### Values of maximum zone-centre phonon frequency without LO shift, bulk modulus and mean nearest-neighbour distance for crystals that contain cobalt

With PET-OMat-S in UPET 0.3.1, the maximum zone-centre phonon frequency without LO shift, bulk modulus and mean nearest-neighbour distance were calculated for 12 crystals that contain cobalt, and the table collects the results. The mean atomic mass is not a result of the calculations but follows from the formula.

| crystal | mean atomic mass (u) | max. phonon at Γ, no LO shift (cm⁻¹) | bulk modulus (GPa) | mean nearest-neighbour distance (Å) |
|---|---|---|---|---|
| Na2CoSiO4 (C2/m) | 25 | 639 | 120.8 | 1.9840 |
| Al6Co2Ni (P-3m1) | 38 | 311 | 112.0 | 2.4432 |
| Co3NiPd2O6 (C2/m) | 45 | 691 | 168.9 | 1.9249 |
| CoAsP (P2_1) | 55 | 408 | 148.2 | 2.2707 |
| Fe7Co6Ni (P2/m) | 57 | 278 | 172.0 | 2.4571 |
| MnCo8Ni (P3m1) | 59 | 275 | 132.0 | 2.4592 |
| HfCoNiSi2 (I-4m2) | 70 | 508 | 178.5 | 2.3797 |
| AlCo2Ag2As (P3m1) | 73 | 353 | 91.4 | 2.4397 |
| Co2Cu2SbAs (P4mm) | 74 | 257 | 115.6 | 2.4717 |
| Co2Ni5Pt (P4/mmm) | 76 | 264 | 185.4 | 2.4928 |
| CoPtSi2 (Pmm2) | 78 | 388 | 190.8 | 2.3585 |
| NbCoRu (Imma) | 84 | 323 | 231.6 | 2.5932 |

Where the mean nearest-neighbour distance is larger, the maximum zone-centre phonon frequency without LO shift is mostly lower. The tendency does not hold for NbCoRu and MnCo8Ni: the mean nearest-neighbour distance of NbCoRu is larger (2.5932 Å against 2.4592 Å), but its maximum zone-centre phonon frequency without LO shift, 323 cm⁻¹, is higher than that of MnCo8Ni, 275 cm⁻¹. Of the crystals listed, Co3NiPd2O6 has the highest maximum zone-centre phonon frequency without LO shift, at 691 cm⁻¹, and Co2Cu2SbAs the lowest maximum zone-centre phonon frequency without LO shift, at 257 cm⁻¹. For the 3 crystals that contain silicon, the maximum zone-centre phonon frequency without LO shift averages 512 cm⁻¹. The remaining crystals average 351 cm⁻¹.

Such calculations leave open whether each crystal here can actually be made, and a few are known only on paper.